Here we look at 10 films that contain sulfur. Their mean nearest-neighbour distance, electron affinity and minimum direct gap, given in the table, come from calculations with PBEsol carried out in Quantum ESPRESSO 7.5.

```
crystal            crystal structure    film  mean nearest-neighbour distance (Å)  electron affinity (eV)  minimum direct gap (eV)
InCd2CuS4(100)                 I-42m  14.1 Å                               2.3679                     4.2                     0.90
InS(001)                        Pnnm   3.9 Å                               2.5201                     4.2                     1.51
Hg2SeS(11-20)                   P3m1   4.3 Å                               2.4623                     4.1                     1.42
Pb6Te3Se2S(010)                 C2/m  13.2 Å                               2.9020                     4.0                     0.73
Cu2S(001)                   P4_32_12   7.8 Å                               2.2014                     3.8                     1.32
PbS(110)                   rock salt  16.7 Å                               2.7904                     3.7                     0.80
Pb5Te2S3(11-20)                 R-3m   8.6 Å                               2.8210                     3.6                     1.14
MgZn3HgS5(11-20)                 R3m   3.9 Å                               2.2670                     3.6                     2.40
ZnPbS2(11-20)                    R3m   3.9 Å                               2.3570                     3.4                     1.93
ZnBe3Se2S2(11-20)                R3m   3.6 Å                               2.0845                     2.8                     3.75
```

The minimum direct gap ranges from 0.73 eV for Pb6Te3Se2S(010) up to 3.75 eV for ZnBe3Se2S2(11-20). If we order the crystals by minimum direct gap, the mean nearest-neighbour distance mostly decreases along the list, so a larger minimum direct gap tends to come with a smaller mean nearest-neighbour distance.

InS(001) and InCd2CuS4(100) go against this tendency. InS(001) has the larger minimum direct gap (1.51 eV against 0.90 eV), yet its mean nearest-neighbour distance is larger: 2.5201 Å against 2.3679 Å. If we split the table, the 3 crystals that contain zinc come to a mean minimum direct gap of 2.69 eV, and the remaining ones to 1.12 eV.